Here are 14 crystals of space group P4/mmm with their density of states near the Fermi level and Fermi velocity, calculated with PBEsol using FLEUR. For the geometries, I used structures relaxed with PBE. Only the mean atomic mass is not a result of the calculations, since it follows from the formula.

| crystal | DOS within 0.2 eV of the Fermi level (states/eV per atom) | mean atomic mass (u) | mean Fermi velocity (×10⁵ m/s) |
|---|---|---|---|
| ZrAlC2 | 0.610 | 35.56 | 4.44 |
| ZrTaC2 | 0.291 | 74.05 | 7.43 |
| TaNbB2 | 0.206 | 73.87 | 5.43 |
| HfTi3 | 1.800 | 80.52 | 2.75 |
| FePt | 0.678 | 125.46 | 4.98 |
| TiAlIr2 | 0.393 | 114.82 | 5.07 |
| ZnPd | 0.222 | 85.90 | 10.54 |
| Al2CoNi | 0.498 | 42.90 | 4.55 |
| Ti2AlGa | 0.818 | 48.11 | 3.49 |
| Li2MgBi | 0.252 | 61.79 | 8.27 |
| Zr2CN | 0.255 | 52.12 | 7.88 |
| NbVC2 | 0.522 | 41.97 | 5.04 |
| CrMoC2 | 0.595 | 42.99 | 3.42 |
| CoPt | 1.167 | 127.01 | 3.74 |

Broadly speaking, a crystal with a higher density of states near the Fermi level has a lower Fermi velocity, but the pattern is not strict. Against this, FePt has a higher density of states near the Fermi level than CrMoC2 (0.678 states/eV per atom against 0.595 states/eV per atom), while its Fermi velocity is higher: 4.98 ×10⁵ m/s against 3.42 ×10⁵ m/s. On average, the density of states near the Fermi level is 1.004 states/eV per atom for the 3 crystals that contain titanium and 0.481 states/eV per atom for the others. The highest density of states near the Fermi level belongs to HfTi3 (1.800 states/eV per atom), while TaNbB2 has the lowest (0.206 states/eV per atom).